**Calculated values of effective hole mass, minimum direct gap and effective electron mass for single layers**

Using GPAW with local orbitals with PBEsol, I obtained the effective hole mass, minimum direct gap and effective electron mass of 9 single layers, listed in the table below. The structures used here are those obtained from an earlier relaxation with r2SCAN.

| crystal | hole mass (mₑ) | minimum direct gap (eV) | electron mass (mₑ) |
|---|---|---|---|
| BiAs3Te3Se3 | 0.398 | 0.716 | 0.10 |
| BiSb3Te3Se3 | 0.578 | 0.939 | 0.11 |
| Bi2Te3 | 0.903 | 1.157 | 0.11 |
| ScGeBiSe4 | 0.435 | 1.176 | 0.23 |
| Bi2S3 | 1.398 | 1.507 | 0.23 |
| ScGeBiS4 | 0.509 | 1.367 | 0.33 |
| Mg2IBr3 | 0.611 | 3.487 | 0.37 |
| Mg2Br3Cl | 0.802 | 3.533 | 0.52 |
| Sc3BiTe3Se3 | 0.346 | 1.217 | 0.95 |

The minimum direct gap ranges from 0.716 eV for BiAs3Te3Se3 to 3.533 eV for Mg2Br3Cl. Crystals with a larger minimum direct gap tend to have a larger effective electron mass as well, although the trend is not without exceptions. This does not hold for Bi2S3 and Sc3BiTe3Se3. Although the minimum direct gap of Bi2S3 is larger (1.507 eV compared with 1.217 eV), its effective electron mass of 0.23 mₑ is smaller than the 0.95 mₑ of Sc3BiTe3Se3. Separating the 4 crystals that contain tellurium from the rest gives mean minimum direct gaps of 1.007 eV and 2.214 eV, respectively.